# Crystals that contain cobalt and their maximum zone-centre phonon frequency without LO shift and volume per atom

This table covers 7 crystals that contain cobalt. For each crystal it gives the maximum zone-centre phonon frequency without LO shift and volume per atom. The values come from calculations with LDA in VASP.

| crystal | max. phonon at Γ, no LO shift (cm⁻¹) | volume per atom (Å³) |
|---|---|---|
| CoMo (P4/mmm) | 241 | 12.2 |
| Ta2Al3Co (R-3m) | 557 | 14.1 |
| TiCoNi2Si2 (Pmc2_1) | 486 | 11.6 |
| Co4Si3Ge (R3) | 434 | 10.7 |
| HfCo2 (cubic Laves) | 339 | 12.5 |
| VCo2Si (Heusler) | 338 | 10.7 |
| Al2CoCu (P4/mmm) | 374 | 11.7 |

There is no clear link between the volume per atom and the maximum zone-centre phonon frequency without LO shift in this set. Group the crystals by whether they contain silicon. There are 3 that do, with a mean volume per atom of 11.0 Å³. The others have a mean volume per atom of 12.6 Å³.